# Computed surface energy and mean nearest-neighbour distance for films that contain cadmium

This table holds surface energy and mean nearest-neighbour distance for 8 films that contain cadmium, all calculated in SIESTA 5.4.2 at the WC level.

```json
[
  {"crystal": "CdSb(001)", "crystal structure": "Pbca", "film": "12.8 Å", "surface energy (J/m²)": 0.35, "mean nearest-neighbour distance (Å)": 2.79},
  {"crystal": "CdS(10-10)", "crystal structure": "P6_3mc", "film": "3.6 Å", "surface energy (J/m²)": 0.38, "mean nearest-neighbour distance (Å)": 2.46},
  {"crystal": "Cd2Ag3BiO6(010)", "crystal structure": "C2/m", "film": "15.2 Å", "surface energy (J/m²)": 0.62, "mean nearest-neighbour distance (Å)": 2.10},
  {"crystal": "CdZnS2(11-20)", "crystal structure": "R3m", "film": "8.0 Å", "surface energy (J/m²)": 0.48, "mean nearest-neighbour distance (Å)": 2.35},
  {"crystal": "Li2ZnCdP2(11-20)", "crystal structure": "R3m", "film": "8.4 Å", "surface energy (J/m²)": 0.70, "mean nearest-neighbour distance (Å)": 2.47},
  {"crystal": "CdCN2(110)", "crystal structure": "I-42d", "film": "10.3 Å", "surface energy (J/m²)": 0.30, "mean nearest-neighbour distance (Å)": 1.47},
  {"crystal": "Cd4PbS5(010)", "crystal structure": "C2/m", "film": "5.8 Å", "surface energy (J/m²)": 0.89, "mean nearest-neighbour distance (Å)": 2.65},
  {"crystal": "CdSe(10-10)", "crystal structure": "wurtzite", "film": "3.7 Å", "surface energy (J/m²)": 0.33, "mean nearest-neighbour distance (Å)": 2.59}
]
```

Mean nearest-neighbour distance and surface energy show no clear relation in this table.